This entry covers 7 crystals that contain antimony. Their densities of states near the Fermi level come from WC calculations run in SIESTA. Before these calculations, all structures had been relaxed with PBE. Keep in mind that the mean atomic mass comes straight from the formula, not from the calculations.

```
crystal    structure  mean atomic mass (u)  DOS within 0.2 eV of the Fermi level (states/eV per atom)
GaAlSb2           Cm                  85.1                                                       0.39
In2Ni3Sb2       C2/m                  92.7                                                       0.49
GaIn3Sb3N       Pmm2                  99.2                                                       0.20
Ta3Mn3Sb2       Pmm2                 118.9                                                       0.65
Zr3Ta3Sb2       Pmm2                 132.5                                                       1.19
BaPd2BiSb       Pmm2                 136.2                                                       0.55
Au2PbSbP        Amm2                 150.8                                                       0.37
```

The density of states near the Fermi level ranges from 0.20 states/eV per atom for GaIn3Sb3N up to 1.19 states/eV per atom for Zr3Ta3Sb2. Knowing the mean atomic mass of a crystal in this table tells you little about its density of states near the Fermi level.